**Values of change in volume per atom and substitution energy in lead-doped crystals**

All values in the table were calculated with MACE-MPA-0+D3(BJ) using MACE. They cover the change in volume per atom and substitution energy of 14 lead-doped crystals.

```
crystal     crystal structure                                                                defect  change in volume (%)  substitution energy (eV)
Ga3InSe4                 P3m1                                            Pb-doped, cell of 32 atoms                   0.0                      0.92
Al2SiO5                   P-1                                            Pb-doped, cell of 32 atoms                   6.4                      7.60
GaInO3                    R32                                            Pb-doped, cell of 40 atoms                   2.9                      2.88
GaTe                    P-6m2                                            Pb-doped, cell of 32 atoms                   1.6                      0.93
AlAgS2                  I-42d                                            Pb-doped, cell of 32 atoms                   3.3                      2.83
In3AgP2Se2              P-4m2                                            Pb-doped, cell of 32 atoms                   1.0                      1.33
InTe                 P6_3/mmc                                            Pb-doped, cell of 32 atoms                   0.2                      0.69
Sb2SeSI2               P2_1/m                                            Pb-doped, cell of 24 atoms                  -0.1                     -0.46
AlGa3O6                    R3                                            Pb-doped, cell of 40 atoms                   4.4                      7.05
Al4Se3S                  P3m1    Pb-doped, +3% biaxial strain in the (0001) plane, cell of 32 atoms                   1.2                      1.04
GaAlSb2                 P-4m2                                            Pb-doped, cell of 32 atoms                   1.8                      0.91
AlGa3As2P2                 Cm                                            Pb-doped, cell of 32 atoms                   2.2                      2.08
MnAlFe2                  Immm  Pb-doped, +0.75% biaxial strain in the (100) plane, cell of 32 atoms                   1.7                      3.06
SbAs3Te6               P2_1/m                                            Pb-doped, cell of 40 atoms                   0.1                     -0.34
```

Crystals with a higher substitution energy tend to have a larger change in volume per atom as well. Pb-doped In3AgP2Se2 has a higher substitution energy than Pb-doped GaAlSb2, 1.33 eV against 0.91 eV, but a smaller change in volume per atom, 1.0 % against 1.8 %. This runs against the trend. Pb-doped Al2SiO5 marks the upper end of the change in volume per atom range with 6.4 %, and Pb-doped Sb2SeSI2 the lower end with -0.1 %. Defect energies are for neutral defects, with atoms exchanged against the pure elements.